The table below lists the formation energy, density and lattice parameter a of 13 crystals of space group Pmn2_1 that contain silicon, calculated with PET-OMAD-S in UPET.

<table>
<tr><th>crystal</th><th>formation energy (eV/atom)</th><th>density (g/cm³)</th><th>a (Å)</th></tr>
<tr><td>Lu2Ru2SiGe</td><td>-0.83</td><td>10.6</td><td>4.264</td></tr>
<tr><td>SiGe2Pb</td><td>0.18</td><td>6.1</td><td>4.158</td></tr>
<tr><td>HfPtSi2</td><td>-0.71</td><td>11.7</td><td>4.105</td></tr>
<tr><td>Si2Ge3Sn</td><td>0.05</td><td>4.6</td><td>4.052</td></tr>
<tr><td>Si6GeSn4C</td><td>0.30</td><td>4.5</td><td>3.998</td></tr>
<tr><td>Si3Ge</td><td>0.01</td><td>3.2</td><td>3.878</td></tr>
<tr><td>ZrHfSi2</td><td>-0.97</td><td>8.0</td><td>3.760</td></tr>
<tr><td>HfTiSi2</td><td>-0.87</td><td>7.5</td><td>3.680</td></tr>
<tr><td>ScNbSi2</td><td>-0.81</td><td>5.0</td><td>3.666</td></tr>
<tr><td>TiPtSiGe</td><td>-0.60</td><td>9.1</td><td>3.631</td></tr>
<tr><td>PdPtSiGe</td><td>-0.60</td><td>10.9</td><td>3.561</td></tr>
<tr><td>AgIrSi2</td><td>-0.19</td><td>9.8</td><td>3.557</td></tr>
<tr><td>Si2GeC</td><td>0.12</td><td>4.0</td><td>3.355</td></tr>
</table>

Of the crystals listed, Lu2Ru2SiGe has the largest lattice parameter a (4.264 Å) and Si2GeC the smallest (3.355 Å). Sorting by density does not bring the lattice parameter a into any recognisable order.